Crystals that contain zinc: bulk modulus, formation energy and elastic constant C13

The table below gives the bulk modulus, formation energy and elastic constant C13 of 11 crystals that contain zinc, calculated with PBEsol in GPAW 26.7.0.

```
crystal    structure  bulk modulus (GPa)  formation energy (eV/atom)  C13 (GPa)
Zn4TeSeS2       P3m1               65.79                       −0.63         39
ZnCdSe2          R3m               57.55                       −0.59         39
MgZnCd2O4       P3m1              109.08                       −1.49         88
ZnSiO3           R32              230.73                       −2.11        121
ZnGaInTe4        I-4               32.99                       −0.33         23
ZnS         wurtzite               79.31                       −0.83         47
MgZnTe2        P-4m2               42.88                       −0.59         36
CsZnBr3     P6_3/mmc               15.64                       −1.40          5
Zn2AlAgS4      I-42m               77.45                       −0.79         66
TiZnCu2S4      I-42m               88.28                       −0.77         77
Zn3BeSeS3       P3m1               77.67                       −0.79         45
```

Crystals with a higher bulk modulus tend to have a higher elastic constant C13 as well. One exception is ZnS. Its bulk modulus of 79.31 GPa is higher than the 77.45 GPa of Zn2AlAgS4, but its elastic constant C13, 47 GPa, is lower than that of Zn2AlAgS4, 66 GPa. The highest bulk modulus in the table belongs to ZnSiO3, at 230.73 GPa, and the lowest to CsZnBr3, at 15.64 GPa.